# Table: formation energy, Fermi velocity and density of states near the Fermi level of crystals of three elements

Values of formation energy, Fermi velocity and density of states near the Fermi level were calculated for 12 crystals of three elements using PBE in CP2K 2026.2 and are tabulated here. The mean atomic mass is not a calculated result but follows directly from the formula.

| crystal | formation energy (eV/atom) | mean atomic mass (u) | mean Fermi velocity (×10⁵ m/s) | DOS within 0.2 eV of the Fermi level (states/eV per atom) |
|---|---|---|---|---|
| NaCaO2 (P4/mmm) | -1.7886 | 23.77 | 0.97 | 1.62 |
| HfMoGe (I4mm) | -0.2712 | 115.69 | 3.07 | 0.41 |
| Al2CuPt (P4mm) | -0.5674 | 78.15 | 8.46 | 0.25 |
| TaAlRu2 (P4/mmm) | -0.6712 | 102.52 | 4.50 | 0.24 |
| TaWN2 (Imm2) | -0.7089 | 98.20 | 5.42 | 0.35 |
| TiTaRe2 (Pmmm) | -0.2620 | 150.31 | 5.90 | 0.51 |
| TiTaN2 (R-3m) | -1.4351 | 64.21 | 7.97 | 0.43 |
| W2SiGe (P-6m2) | 0.1232 | 117.10 | 4.43 | 0.33 |
| Ca2InAg (Amm2) | -0.3669 | 75.71 | 3.93 | 0.84 |
| ScVMo2 (P2/m) | 0.1252 | 71.95 | 3.65 | 1.04 |
| TiVGe2 (Pmm2) | -0.2671 | 61.02 | 3.81 | 0.69 |
| Ti2CoMo (P2/m) | -0.0790 | 62.65 | 2.92 | 1.01 |

In general, a higher density of states near the Fermi level goes with a lower Fermi velocity in this table. TiTaRe2 is an exception to this: its density of states near the Fermi level is higher than that of W2SiGe (0.51 states/eV per atom against 0.33 states/eV per atom), yet its Fermi velocity is higher (5.90 ×10⁵ m/s against 4.43 ×10⁵ m/s). The largest and smallest values of density of states near the Fermi level are found for NaCaO2 (1.62 states/eV per atom) and TaAlRu2 (0.24 states/eV per atom) respectively. Averaged over the 4 crystals that contain tantalum, the density of states near the Fermi level is 0.38 states/eV per atom. For the rest of the table the mean is 0.77 states/eV per atom.